**Young's modulus, Debye temperature, mean nearest-neighbour distance and density of crystals that contain germanium from calculation**

Below are 16 crystals that contain germanium. For each one, SevenNet calculations at the SevenNet-l3i5+D3(BJ) level give the Young's modulus, Debye temperature, mean nearest-neighbour distance and density shown.

```
crystal           structure  Young's modulus (GPa)  elastic Debye temperature (K)  mean nearest-neighbour distance (Å)  density (g/cm³)
Zn2GePbP4               I-4                   62.6                          256.0                                2.378              5.1
Ti2NiPtGe2            P-4m2                  135.2                          319.6                                2.455              8.6
Ge3SnBi4O14            R-3m                  190.0                          419.2                                2.031              8.4
Sc2TaNbGe4O16            C2                  196.4                          530.2                                1.837              6.2
GeCO4                 F-43m                   63.4                          390.3                                1.433              2.7
NbRhGe         half-Heusler                   94.0                          257.3                                2.571              8.5
Si2GeSnO8              Cmm2                  347.9                          784.7                                1.821              5.6
MgZnGe2O6            Pmc2_1                  265.3                          661.9                                1.930              5.8
Si2GeSnO8                Pm                  356.0                          792.3                                1.839              5.6
Na2GeO2          P2_12_12_1                   69.5                          388.8                                2.041              3.4
Zr2NiPtGe2            P-4m2                  114.5                          276.8                                2.564              8.9
Co4SiGe3                 R3                  184.3                          417.0                                2.341              8.6
HfGeO4                 Cmmm                  282.0                          555.7                                1.945              7.9
Sc4GeO8                C2/m                  134.3                          516.5                                1.980              4.0
Li8GeO6                 R-3                  165.6                          767.2                                1.910              3.1
Mg2TiGeO6                Cc                  111.1                          494.8                                1.824              3.6
```

Of all entries, Si2GeSnO8 (Pm) shows the highest Debye temperature (792.3 K) and Zn2GePbP4 the lowest (256.0 K). Sort the table by Debye temperature, and the Young's modulus mostly increases along with it. GeCO4 does not fit this tendency: its Debye temperature is higher than that of Zr2NiPtGe2 (390.3 K against 276.8 K), yet its Young's modulus is lower, 63.4 GPa against 114.5 GPa. Not every crystal here is known to exist. Calculations of this kind do not show which ones can be made.